Listed below are 6 crystals that contain magnesium with their Debye temperature, Young's modulus, mean nearest-neighbour distance and density, as obtained from PBEsol0 calculations in VASP.

| crystal | elastic Debye temperature (K) | Young's modulus (GPa) | mean nearest-neighbour distance (Å) | density (g/cm³) |
|---|---|---|---|---|
| MgCdS2 (P-4m2) | 273.01 | 52.7 | 2.457 | 3.6 |
| MgZnO2 (P4/mmm) | 706.15 | 275.5 | 2.103 | 5.4 |
| MgCd3S4 (P-43m) | 246.74 | 52.1 | 2.469 | 4.2 |
| MgS (zinc blende) | 367.66 | 54.3 | 2.436 | 2.1 |
| Mg3CdS4 (P-43m) | 310.43 | 53.5 | 2.446 | 2.9 |
| MgO (rock salt) | 972.59 | 334.7 | 2.087 | 3.7 |

- The highest Debye temperature in the table is found for MgO (972.59 K), the lowest for MgCd3S4 (246.74 K).
- Without a single exception, the ranking by mean nearest-neighbour distance is the ranking by Debye temperature turned around.
- The average Debye temperature differs between the 3 crystals that contain cadmium (276.73 K) and the rest of the table (682.13 K).